We calculated the band gap and effective electron mass of 14 crystals of three elements with PBE. The runs were done in VASP 6.6.1. The table below collects the results.

| crystal | band gap (eV) | electron mass (mₑ) |
|---|---|---|
| GdVO4 (I4_1/amd) | 2.864 | 1.1 |
| Si3CO8 (P3m1) | 4.970 | 0.6 |
| Al3P3N8 (R-3m) | 0.561 | 0.3 |
| Si3CO8 (Fmm2) | 5.230 | 0.6 |
| Al5AgSe8 (F-43m) | 0.353 | 0.1 |
| ScInO3 (Pna2_1) | 2.513 | 0.4 |
| Sc4In3N7 (R3m) | 0.821 | 0.5 |
| Nb2Pd3S8 (Pbam) | 0.682 | 0.8 |
| Sc2Sn2Te5 (Cm) | 0.525 | 0.8 |
| Cs3Br2F (P-6m2) | 4.237 | 0.4 |
| YMn2O4 (C2/c) | 0.693 | 1.2 |
| CaSO4 (F-43m) | 4.964 | 0.7 |
| Ag2SnCl6 (P4/mnc) | 1.251 | 0.4 |
| Na3PO4 (I-42m) | 3.816 | 0.5 |

At 1.2 mₑ, YMn2O4 shows the largest effective electron mass of the set. Al5AgSe8 shows the smallest, with 0.1 mₑ. In this set, the effective electron mass does not follow the band gap in any clear way.